**Results of a calculation of Grüneisen parameter, elastic constant C12 and formation energy for crystals with the antifluorite structure**

We calculated the Grüneisen parameter, elastic constant C12 and formation energy of 19 crystals with the antifluorite structure with PBEsol as implemented in Quantum ESPRESSO 7.5, and the table that follows reports the values obtained.

```json
[
  {"crystal": "Li2S", "Grüneisen parameter at 300 K": 1.2, "C12 (GPa)": 20.23, "formation energy (eV/atom)": -1.3666},
  {"crystal": "K2S", "Grüneisen parameter at 300 K": 1.3, "C12 (GPa)": 12.77, "formation energy (eV/atom)": -1.0855},
  {"crystal": "Na2S", "Grüneisen parameter at 300 K": 1.4, "C12 (GPa)": 16.69, "formation energy (eV/atom)": -1.0722},
  {"crystal": "Rb2Se", "Grüneisen parameter at 300 K": 1.3, "C12 (GPa)": 9.80, "formation energy (eV/atom)": -1.0580},
  {"crystal": "Rb2Te", "Grüneisen parameter at 300 K": 1.3, "C12 (GPa)": 8.60, "formation energy (eV/atom)": -0.9854},
  {"crystal": "Na2Te", "Grüneisen parameter at 300 K": 1.3, "C12 (GPa)": 13.18, "formation energy (eV/atom)": -0.8949},
  {"crystal": "Rh2P", "Grüneisen parameter at 300 K": 2.0, "C12 (GPa)": 120.85, "formation energy (eV/atom)": -0.8165},
  {"crystal": "Al2Pd", "Grüneisen parameter at 300 K": 1.5, "C12 (GPa)": 98.85, "formation energy (eV/atom)": -0.6095},
  {"crystal": "Ga2Pt", "Grüneisen parameter at 300 K": 1.7, "C12 (GPa)": 119.86, "formation energy (eV/atom)": -0.5786},
  {"crystal": "Ca2Pb", "Grüneisen parameter at 300 K": 1.3, "C12 (GPa)": 14.95, "formation energy (eV/atom)": -0.5472},
  {"crystal": "In2Pt", "Grüneisen parameter at 300 K": 1.9, "C12 (GPa)": 90.04, "formation energy (eV/atom)": -0.4852},
  {"crystal": "Ga2Pd", "Grüneisen parameter at 300 K": 1.7, "C12 (GPa)": 101.92, "formation energy (eV/atom)": -0.4519},
  {"crystal": "Al2Au", "Grüneisen parameter at 300 K": 1.7, "C12 (GPa)": 95.82, "formation energy (eV/atom)": -0.4479},
  {"crystal": "Ir2P", "Grüneisen parameter at 300 K": 2.4, "C12 (GPa)": 142.94, "formation energy (eV/atom)": -0.4446},
  {"crystal": "In2Pd", "Grüneisen parameter at 300 K": 1.9, "C12 (GPa)": 75.05, "formation energy (eV/atom)": -0.4167},
  {"crystal": "Ru2P", "Grüneisen parameter at 300 K": 2.0, "C12 (GPa)": 177.75, "formation energy (eV/atom)": -0.3371},
  {"crystal": "Ga2Au", "Grüneisen parameter at 300 K": 1.9, "C12 (GPa)": 80.07, "formation energy (eV/atom)": -0.2500},
  {"crystal": "Al2Cu", "Grüneisen parameter at 300 K": 1.5, "C12 (GPa)": 72.24, "formation energy (eV/atom)": -0.1887},
  {"crystal": "Hg2Ge", "Grüneisen parameter at 300 K": 2.1, "C12 (GPa)": 50.33, "formation energy (eV/atom)": 0.1553}
]
```

A general tendency emerges from the data, in that a higher formation energy is usually found in crystals with a larger Grüneisen parameter. One pair that departs from this trend is Rh2P and Al2Cu. Although the Grüneisen parameter of Rh2P is larger (2.0 compared with 1.5), its formation energy of -0.8165 eV/atom is lower than the -0.1887 eV/atom found for Al2Cu. Of all the crystals listed, Hg2Ge shows the highest formation energy (0.1553 eV/atom) and Li2S the lowest (-1.3666 eV/atom). When one element is exchanged for the next one down its group, as in Al2Pd -0.6095 eV/atom, Ga2Pd -0.4519 eV/atom, In2Pd -0.4167 eV/atom, the formation energy increases at each step. The mean formation energy amounts to -1.1748 eV/atom among the 3 crystals that contain sulfur and to -0.5223 eV/atom among the remaining ones.